Listed here are 11 films with (11-20) faces together with their band gap, surface energy and density of states near the Fermi level. All values were obtained from PBE calculations carried out in Quantum ESPRESSO 7.5.

| crystal | crystal structure | film | band gap (eV) | surface energy (J/m²) | DOS within 0.2 eV of the Fermi level (states/eV per atom) |
|---|---|---|---|---|---|
| MoN(11-20) | WC type | 5.7 Å | 0.000 | 1.839 | 0.48 |
| FeCo(11-20) | WC type | 7.5 Å | 0.000 | 2.027 | 0.93 |
| TaWN2(11-20) | P3m1 | 7.7 Å | 0.000 | 1.164 | 0.42 |
| Ti2PBr(11-20) | P-6m2 | 6.7 Å | 0.000 | 0.893 | 0.87 |
| NiSnAs2(11-20) | R3m | 8.0 Å | 0.000 | 0.262 | 0.55 |
| Nb3VC2N2(11-20) | P-6m2 | 9.1 Å | 0.000 | 1.651 | 0.57 |
| Pd2BiSb(11-20) | P-6m2 | 4.2 Å | 0.000 | 0.517 | 0.57 |
| TaVN2(11-20) | P-6m2 | 4.3 Å | 0.000 | 2.980 | 1.03 |
| NbVC(11-20) | P3m1 | 6.1 Å | 0.000 | 3.096 | 0.99 |
| Ti4PdSi(11-20) | P-6m2 | 9.0 Å | 0.000 | 1.874 | 1.53 |
| InPbTe2(11-20) | R-3m | 9.0 Å | 0.000 | 0.187 | 0.22 |

Crystals with a higher surface energy generally have a higher density of states near the Fermi level as well. The tendency does not hold for MoN(11-20) and Ti2PBr(11-20): MoN(11-20) has the higher surface energy of the two, 1.839 J/m² against 0.893 J/m², but its density of states near the Fermi level, 0.48 states/eV per atom, is lower than that of Ti2PBr(11-20), 0.87 states/eV per atom.

The comparison of TaWN2(11-20) with NiSnAs2(11-20) also runs against the tendency. With a surface energy of 1.164 J/m², compared with 0.262 J/m² for NiSnAs2(11-20), TaWN2(11-20) has the higher surface energy of the two, but its density of states near the Fermi level is lower: 0.42 states/eV per atom against 0.55 states/eV per atom. MoN(11-20) and Ti4PdSi(11-20) have nearly the same surface energy (1.839 J/m² and 1.874 J/m²), but their density of states near the Fermi level differs clearly: 0.48 states/eV per atom against 1.53 states/eV per atom. The 3 crystals that contain vanadium have a mean surface energy of 2.576 J/m², compared with 1.095 J/m² for the rest.